We calculated the mean nearest-neighbour distance and density of 11 crystals of space group P4_2/mmc. The method was PBE, and the program was the unnamed code. The results fill the table below. The mean atomic mass is not a calculated result. It follows directly from each formula.

```
crystal,mean nearest-neighbour distance (Å),mean atomic mass (u),density (g/cm³)
CsRbHgPdI6,3.00,129,4.79
ZrCoAs,2.58,75,7.16
LiCuS,2.42,34,3.88
CdO,2.24,64,6.40
SrLiN,2.19,36,3.30
LiPbN,2.15,76,7.29
BaSrTiRuO6,2.14,47,6.19
NaO,2.13,19,1.95
LiO,1.92,11,1.78
LiTiPbH6,1.91,30,4.29
FeO,1.91,36,5.87
```

Sort the crystals by mean atomic mass, and the mean nearest-neighbour distance mostly climbs along with it. The tendency does not hold for LiPbN and LiCuS. With 76 u against 34 u, LiPbN has the higher mean atomic mass, but with 2.15 Å against 2.42 Å, its mean nearest-neighbour distance is smaller. The same happens with FeO and NaO. Of the two, FeO has the higher mean atomic mass (36 u against 19 u). Its mean nearest-neighbour distance, though, is smaller: 1.91 Å against 2.13 Å.